## Calculated maximum zone-centre phonon frequency without LO shift, elastic constant C13, elastic constant C44 and elastic constant C12 of crystals of space group P-62m

The table lists the maximum zone-centre phonon frequency without LO shift, elastic constant C13, elastic constant C44 and elastic constant C12 of 7 crystals of space group P-62m. All values were calculated with PET-OMAD-S in UPET.

| crystal | max. phonon at Γ, no LO shift (cm⁻¹) | C13 (GPa) | C44 (GPa) | C12 (GPa) |
|---|---|---|---|---|
| PdWGe | 294.95 | 191 | 97.2 | 169.66 |
| Hf3Cu4As2 | 239.31 | 125 | 83.2 | 97.50 |
| Re3Sb2S3 | 400.21 | 105 | 72.9 | 180.04 |
| Re3S3N2 | 513.03 | 90 | 53.2 | 331.74 |
| Hf3Sb2S3 | 380.76 | 51 | 35.6 | 90.31 |
| Al3CuTe2S3 | 454.56 | 31 | 5.8 | 265.51 |
| BaNaP | 199.93 | 22 | 25.1 | 26.23 |

The lowest elastic constant C12 belongs to BaNaP (26.23 GPa). The highest belongs to Re3S3N2 (331.74 GPa). In most cases, a higher maximum zone-centre phonon frequency without LO shift comes with a higher elastic constant C12. An exception is Hf3Sb2S3. Its maximum zone-centre phonon frequency without LO shift of 380.76 cm⁻¹ is higher than the 294.95 cm⁻¹ of PdWGe. Its elastic constant C12 of 90.31 GPa is lower than the 169.66 GPa of PdWGe. A mean elastic constant C12 of 216.90 GPa holds for the 4 crystals that contain sulfur. The other crystals have a mean elastic constant C12 of 97.80 GPa.